For 14 crystals with the half-Heusler structure that contain bismuth we calculated the lattice parameter a and density with LDA, using ABINIT 10.8.3, and the results are collected in the following table. The mean atomic mass simply follows from each formula and does not come from the calculations.

```json
[
  {"crystal": "LiMgBi", "mean atomic mass (u)": 80.1, "a (Å)": 6.3929, "density (g/cm³)": 6.107},
  {"crystal": "MgNiBi", "mean atomic mass (u)": 97.3, "a (Å)": 6.1130, "density (g/cm³)": 8.490},
  {"crystal": "MgCuBi", "mean atomic mass (u)": 98.9, "a (Å)": 6.2634, "density (g/cm³)": 8.024},
  {"crystal": "LiCdBi", "mean atomic mass (u)": 109.4, "a (Å)": 6.7076, "density (g/cm³)": 7.227},
  {"crystal": "MgAgBi", "mean atomic mass (u)": 113.7, "a (Å)": 6.5627, "density (g/cm³)": 8.017},
  {"crystal": "YNiBi", "mean atomic mass (u)": 118.9, "a (Å)": 6.3283, "density (g/cm³)": 9.346},
  {"crystal": "NbFeBi", "mean atomic mass (u)": 119.2, "a (Å)": 5.9662, "density (g/cm³)": 11.189},
  {"crystal": "ZrCoBi", "mean atomic mass (u)": 119.7, "a (Å)": 6.0914, "density (g/cm³)": 10.554},
  {"crystal": "InNiBi", "mean atomic mass (u)": 127.5, "a (Å)": 6.2761, "density (g/cm³)": 10.277},
  {"crystal": "YPdBi", "mean atomic mass (u)": 134.8, "a (Å)": 6.5662, "density (g/cm³)": 9.486},
  {"crystal": "CaAuBi", "mean atomic mass (u)": 148.7, "a (Å)": 6.7648, "density (g/cm³)": 9.570},
  {"crystal": "TaRuBi", "mean atomic mass (u)": 163.7, "a (Å)": 6.1906, "density (g/cm³)": 13.747},
  {"crystal": "YPtBi", "mean atomic mass (u)": 164.3, "a (Å)": 6.5975, "density (g/cm³)": 11.402},
  {"crystal": "InIrBi", "mean atomic mass (u)": 172.0, "a (Å)": 6.4399, "density (g/cm³)": 12.833}
]
```

TaRuBi has the highest density here, 13.747 g/cm³, while LiMgBi has the lowest density, 6.107 g/cm³. The mean atomic mass and the density mostly rise together here. YPdBi and NbFeBi go against this. Although YPdBi has the higher mean atomic mass of the two, 134.8 u against 119.2 u, its density is lower, 9.486 g/cm³ against 11.189 g/cm³. The comparison between YPdBi and NbFeBi is settled by volume. With 23.591 Å³ per atom against 17.697 Å³, the atoms of YPdBi are spread out enough that, despite their greater mass, its density ends up lower, since density is the mean atomic mass divided by the volume per atom. The series YNiBi 9.346 g/cm³, YPdBi 9.486 g/cm³, YPtBi 11.402 g/cm³ swaps one element for the next one down its group, and each step raises the density. Taking only the 4 crystals that contain magnesium, we get a mean density of 7.659 g/cm³. The other crystals give 10.563 g/cm³.